The table lists the net spin moment per atom and formation energy of 13 crystals that contain manganese, calculated with PBEsol in VASP 6.6.1.

```
crystal	structure	net moment per atom (μB)	formation energy (eV/atom)
MnAs	rock salt	1.75	-0.03
MnAlGe	P4/nmm	0.58	-0.24
La2MnCrS6	Fm-3m	0.68	-1.27
MnHgSeS	Cm	0.00	-0.26
MnNi6Sn	P4/mmm	0.57	-0.14
MnIr5	Cmmm	0.30	-0.10
MnFeSb	P4/nmm	0.00	0.04
Mn3CoB4	Pm	0.70	-0.51
Mn3Co4Ni5	Pmm2	1.00	-0.01
MnCuSO	Cm	0.00	-0.75
Rb6MnO4	P6_3mc	0.45	-1.14
MnFe3B2	Fmm2	0.91	-0.38
KMnFeAs2	Cmme	0.54	-0.31
```

In this set the net spin moment per atom does not follow the formation energy in any clear way. Splitting the table, the 3 crystals that contain sulfur give a mean net spin moment per atom of 0.23 μB, the remaining ones 0.68 μB.